### Computed extinction coefficient at 589 nm, reflectance at 589 nm and band gap of crystals of three elements

Here we gather the calculated extinction coefficient at 589 nm, reflectance at 589 nm and band gap of 8 crystals of three elements. Every value was obtained with MGGAC using VASP. Before these calculations, the crystal structures had been relaxed with a different method, namely r2SCAN.

\begin{tabular}{lrrrr}
\hline
crystal & structure & extinction coefficient at 589 nm & reflectance at 589 nm (\%) & band gap (eV) \\
\hline
Y3AlN & Pm-3m & 2.901 & 50.8 & 0.000 \\
Lu3AlN & Pm-3m & 2.969 & 52.3 & 0.000 \\
Ge3Te2Se & I4/mmm & 5.685 & 71.9 & 0.170 \\
CuInS2 & P-4m2 & 0.350 & 23.1 & 0.620 \\
Pb3Te2Se & I4/mmm & 1.350 & 50.9 & 0.923 \\
TiSnBr6 & Fm-3m & 0.300 & 28.6 & 1.471 \\
YCuS2 & P-4m2 & 0.025 & 24.6 & 1.812 \\
TiSnF6 & Fm-3m & 0.000 & 6.9 & 2.548 \\
\hline
\end{tabular}

The two ends of the table in reflectance at 589 nm are Ge3Te2Se, with 71.9 %, and TiSnF6, with 6.9 %, the former having the highest reflectance at 589 nm and the latter the lowest reflectance at 589 nm. On the whole, the reflectance at 589 nm and the extinction coefficient at 589 nm rise together: where the reflectance at 589 nm is higher, the extinction coefficient at 589 nm is mostly higher too, with some exceptions. Compare Pb3Te2Se with Y3AlN: Pb3Te2Se has the higher reflectance at 589 nm, 50.9 % against 50.8 %, while its extinction coefficient at 589 nm of 1.350 is lower than the 2.901 of Y3AlN.